The table lists the formation energy and mean nearest-neighbour distance of 9 crystals that contain yttrium, calculated with RPBE in VASP. Mean atomic mass comes from the formula, not from the calculations.

```
crystal,mean atomic mass (u),formation energy (eV/atom),mean nearest-neighbour distance (Å)
LuYIr6BC3 (P-6m2),122.00,-0.10,2.3571
LuYIr6B4 (P6/mmm),121.70,-0.68,2.3887
LaLu2YO6 (P4/mmm),67.38,-2.89,2.2865
LaYTi2O6 (Fm-3m),41.95,-2.87,2.1421
YScN2 (P4/mmm),40.47,-1.57,2.3777
LaYAl2O6 (R32),37.78,-3.09,2.0177
LaYAl2O6 (P4/mmm),37.78,-3.04,2.0411
YSc5N6 (P2/m),33.14,-1.67,2.2774
YVSi2O8 (I-4m2),27.00,-2.40,1.7366
```

The highest formation energy belongs to LuYIr6BC3, the lowest to LaYAl2O6 (R32). Mean nearest-neighbour distance and formation energy mostly rise together here.

Compare LaLu2YO6 and YVSi2O8: the mean nearest-neighbour distance is 2.2865 Å against 1.7366 Å, the formation energy -2.89 eV/atom against -2.40 eV/atom, so LaLu2YO6 combines a larger mean nearest-neighbour distance with a formation energy that is lower. The formation energy of LaLu2YO6 is -2.89 eV/atom, that of YSc5N6 -1.67 eV/atom, although their mean nearest-neighbour distance is nearly the same (2.2865 Å against 2.2774 Å). The 5 crystals that contain oxygen have a mean formation energy of -2.86 eV/atom, the others one of -1.01 eV/atom.